Using PBEsol+U as implemented in VASP, the volume per atom and lattice parameter c were calculated for 9 crystals with the wurtzite structure. The results are shown below.

| crystal | volume per atom (Å³) | c (Å) |
|---|---|---|
| ZnO | 11.17 | 5.1158 |
| CdO | 16.29 | 5.6861 |
| CuCl | 18.62 | 6.1483 |
| LiCl | 20.22 | 6.1736 |
| MgS | 22.51 | 6.4171 |
| AgCl | 25.43 | 6.6675 |
| CdS | 24.87 | 6.7244 |
| HgS | 25.52 | 6.7935 |
| AuCl | 21.57 | 8.1593 |

On the whole, a larger volume per atom goes with a larger lattice parameter c in this table. A case that runs against it is AgCl, whose volume per atom of 25.43 Å³ exceeds the 21.57 Å³ of AuCl, while its lattice parameter c of 6.6675 Å is smaller than the value for AuCl, 8.1593 Å.